## Computed minimum direct gap and ionisation energy of sheets that contain sulfur

This table gives the minimum direct gap and ionisation energy of 8 sheets that contain sulfur. Every value was computed with r2SCAN+D3(BJ) using GPAW 26.7.0. Prior to these calculations, PBE+D3(BJ) was used to relax the structures.

| crystal | form | minimum direct gap (eV) | ionisation energy (eV) |
|---|---|---|---|
| GeSnSe2S2 | single layer | 0.61 | 6.082 |
| CaBiS2F | single layer | 0.96 | 5.002 |
| In2S3 | turned 180°, S over S | 1.33 | 7.174 |
| SnS2 | single layer | 2.17 | 7.082 |
| InS | single layer | 2.37 | 6.698 |
| As2S3 | single layer | 2.46 | 5.866 |
| GaS | parallel, S over Ga | 2.64 | 6.248 |
| Al2SeS | 2 layers | 2.92 | 6.087 |

Among all entries, Al2SeS shows the largest minimum direct gap (2.92 eV) and GeSnSe2S2 the smallest (0.61 eV). No clear relation between minimum direct gap and ionisation energy appears in this table.